# Calculated Fermi velocity, volume per atom and lattice parameter b for crystals of space group P2/m that contain platinum

Table of Fermi velocity, volume per atom and lattice parameter b, calculated with PBEsol in Quantum ESPRESSO 7.5, covering 8 crystals of space group P2/m that contain platinum.

| crystal | mean Fermi velocity (×10⁵ m/s) | volume per atom (Å³) | b (Å) |
|---|---|---|---|
| FeNi2Pt | 2.885 | 12.0 | 2.6128 |
| Ni2PdPt | 2.621 | 12.9 | 2.6637 |
| CoNiPdPt | 2.711 | 12.9 | 2.6613 |
| AlCu2Pt | 6.633 | 13.0 | 2.7730 |
| FeNiPt2 | 3.476 | 13.3 | 2.6932 |
| CoPd2Pt | 2.778 | 13.8 | 2.7058 |
| Al2CuPt | 7.411 | 13.9 | 2.8239 |
| AgAuPt2 | 6.288 | 15.7 | 2.7843 |

The largest lattice parameter b in the table is that of Al2CuPt (2.8239 Å), the smallest that of FeNi2Pt (2.6128 Å). Where the volume per atom is larger, the lattice parameter b tends to be larger as well. Against the trend, FeNiPt2 has a lattice parameter b of 2.6932 Å, smaller than the 2.7730 Å of AlCu2Pt, even though its volume per atom of 13.3 Å³ is larger than the 13.0 Å³ of AlCu2Pt. Taking only the 4 crystals that contain nickel gives a mean lattice parameter b of 2.6578 Å. All other entries give 2.7717 Å.